We calculated the surface energy and mean nearest-neighbour distance of 15 films with (001) faces with PET-OMAD-S, using UPET 0.3.1, and collect the values below.

| crystal | crystal structure | film | surface energy (J/m²) | mean nearest-neighbour distance (Å) |
|---|---|---|---|---|
| VO2(001) | P4_2/mnm | 5.4 Å | 1.23 | 1.79 |
| PtSn4(001) | Ccce | 6.4 Å | 0.76 | 2.64 |
| ZnO(001) | rock salt | 19.2 Å | 0.68 | 2.12 |
| Cr2MoSi6(001) | C222 | 19.3 Å | 1.92 | 2.44 |
| WP(001) | Pnma | 6.2 Å | 2.35 | 2.44 |
| TiO2(001) | I4_1/amd | 9.6 Å | 1.18 | 1.93 |
| Bi2O3(001) | P-42_1c | 5.5 Å | 0.55 | 2.12 |
| LaBi(001) | rock salt | 13.1 Å | 0.34 | 3.22 |
| RhSe2(001) | Pa-3 | 6.1 Å | 0.54 | 2.44 |
| InN(001) | rock salt | 11.6 Å | 0.84 | 2.31 |
| PbTe(001) | rock salt | 6.4 Å | 0.16 | 2.99 |
| Al2Ga(001) | Immm | 13.0 Å | 1.03 | 2.80 |
| ZrSi2(001) | Cmcm | 5.5 Å | 1.80 | 2.52 |
| Mo(001) | bcc | 7.9 Å | 3.61 | 2.63 |
| NbC(001) | rock salt | 11.1 Å | 1.45 | 2.15 |

No crystal in the table exceeds the mean nearest-neighbour distance of LaBi(001), and none falls below that of VO2(001). The surface energy and the mean nearest-neighbour distance show no clear relation in this table.